Table of computed band gaps for crystals of space group R3m that contain sulfur

Listed below are 12 crystals of space group R3m that contain sulfur together with their band gaps. These quantities were computed with LDA, and the calculations were run in FLEUR. The crystal structures used in these calculations had previously been relaxed with PBEsol. The mean atomic mass follows from the formula of each compound and is included for reference, not as a calculated result.

```
crystal    mean atomic mass (u)  band gap (eV)
Tl3SbS3                     119           1.12
Tl3AsS3                     112           0.69
CdHgSeS                     106           0.00
ZnHgS2                       83           0.24
ZnCdSeS                      72           0.93
Sb2CS                        72           0.00
MnCdSeS                      70           0.00
In2CS                        68           0.00
Zn3CdSeS3                    60           1.30
Zn2SeS                       60           1.31
CdCoS2                       59           0.00
CrAgS2                       56           0.20
```

A comparison of averages gives a mean band gap of 0.95 eV for the 4 crystals that contain zinc, against 0.25 eV for all other entries. The values given here reveal no systematic dependence of the band gap on the mean atomic mass.

Band gaps calculated with LDA are generally smaller than measured values. It should be recognized that such calculations cannot determine whether every crystal listed can actually be prepared. Several are known only from theory.